Electron affinity, band gap and ionisation energy for a set of films with (110) faces

Below are 7 films with (110) faces with their electron affinity, band gap and ionisation energy, as calculated using GPAW 26.7.0 with PBE0@PBE. Relaxation of the crystal structures had been carried out with PBEsol beforehand.

```
crystal	crystal structure	film	electron affinity (eV)	band gap (eV)	ionisation energy (eV)
In2Ge2O7(110)	C2/m	5.2 Å	5.11	4.11	9.23
SiGeO4(110)	I4_1md	6.5 Å	4.62	5.63	10.24
Ga5B2N7(110)	–	11 Å, B at the surface	4.15	3.32	7.48
CdSe(110)	zinc blende	17.2 Å	4.10	2.50	6.60
InAs(110)	–	9 Å, As at the surface	3.53	2.07	5.60
RbBr(110)	rock salt	4.8 Å	1.09	5.92	7.01
NaC(110)	I4_1/acd	9.5 Å	0.91	5.31	6.23
```

Crystals with a larger electron affinity mostly have a higher ionisation energy as well, though not in every case. One exception: In2Ge2O7(110) has the larger electron affinity (5.11 eV against 4.62 eV for SiGeO4(110)), yet its ionisation energy (9.23 eV) is lower than that of SiGeO4(110) (10.24 eV).